The following table collects the calculated substitution energy, distance to the site's neighbours and change in volume per atom of 11 selenium-doped crystals. The calculations were carried out in UPET at the PET-OMat-S level.

```
crystal    crystal structure                                                               defect  substitution energy (eV)  mean distance to neighbours (Å)  change in volume (%)
ZnTe             zinc blende                                           Se-doped, cell of 32 atoms                     -0.37                             2.53                 -1.29
Al4SbAsP2                R3m                                           Se-doped, cell of 32 atoms                     -1.26                             2.57                 -1.46
CsBr                  I4/mmm  Se-doped, −1.5% biaxial strain in the (001) plane, cell of 32 atoms                      2.66                             3.59                  0.23
Al5GaAs6                Pmm2                                           Se-doped, cell of 48 atoms                     -0.29                             2.59                  0.21
GeO2                    Pbcn                                           Se-doped, cell of 24 atoms                      4.16                             2.03                  3.38
MgCd5S6                 P3m1                                           Se-doped, cell of 36 atoms                      0.10                             2.66                  0.74
CdTe             zinc blende                                           Se-doped, cell of 32 atoms                     -0.26                             2.72                 -1.21
Nb4As3P                   C2                                           Se-doped, cell of 32 atoms                     -0.06                             2.62                 -0.08
AlP              zinc blende                                           Se-doped, cell of 32 atoms                     -0.04                             2.53                  0.46
MgAgSb                P4/nmm                                           Se-doped, cell of 24 atoms                     -0.81                             3.06                 -0.11
Al4GaP5                  I-4                                           Se-doped, cell of 30 atoms                     -0.03                             2.53                  0.61
```

The largest change in volume per atom in the table belongs to Se-doped GeO2, with 3.38 %, and the smallest to Se-doped Al4SbAsP2, with -1.46 %. The substitution energy and the change in volume per atom tend to rise together across the table. An exception is Se-doped CsBr compared with Se-doped Al4GaP5. Although Se-doped CsBr has the higher substitution energy, 2.66 eV against -0.03 eV, its change in volume per atom of 0.23 % is smaller than the 0.61 % of Se-doped Al4GaP5.